# Calculated surface energy and mean nearest-neighbour distance of films with (100) faces

For 15 films with (100) faces, the following table gives the surface energy and mean nearest-neighbour distance. All values were calculated with MACE-MPA-0, using MACE.

| crystal | crystal structure | film | surface energy (J/m²) | mean nearest-neighbour distance (Å) |
|---|---|---|---|---|
| Hf3SiO8(100) | Cmmm | 9.9 Å | 1.064 | 1.92 |
| NiPdSi2(100) | P2_1 | 13.5 Å | 1.058 | 2.38 |
| CoSbO4(100) | I-4m2 | 3.9 Å | 0.574 | 1.93 |
| In2SbAs(100) | Pmn2_1 | 4.5 Å | 0.351 | 2.68 |
| HfTiO4(100) | I-4m2 | 3.9 Å | 0.592 | 1.90 |
| NiPtSiGe(100) | Pmn2_1 | 3.6 Å | 1.102 | 2.38 |
| LaCuSeO(100) | P4/nmm | 4.0 Å | 0.552 | 2.34 |
| MgSiO3(100) | C2/m | 6.3 Å | 0.190 | 1.73 |
| Si3GeC2(100) | Imm2 | 4.8 Å | 1.323 | 1.96 |
| YAl3N4(100) | C2/m | 9.9 Å | 1.673 | 1.97 |
| Al6Co(100) | C2/m | 12.9 Å | 0.821 | 2.50 |
| Al2CoNi(100) | P2_1 | 13.7 Å | 1.917 | 2.40 |
| Ta2O5(100) | Cmmm | 7.7 Å | 0.590 | 1.91 |
| TiO2(100) | P4_2/mnm | 11.6 Å | 0.596 | 1.89 |
| Al2GaSb2As(100) | Imm2 | 6.4 Å | 0.484 | 2.52 |

No crystal in the table exceeds In2SbAs(100) in mean nearest-neighbour distance, which reaches 2.68 Å there, and none falls below MgSiO3(100), at 1.73 Å. In this table, surface energy and mean nearest-neighbour distance show no clear relation to each other.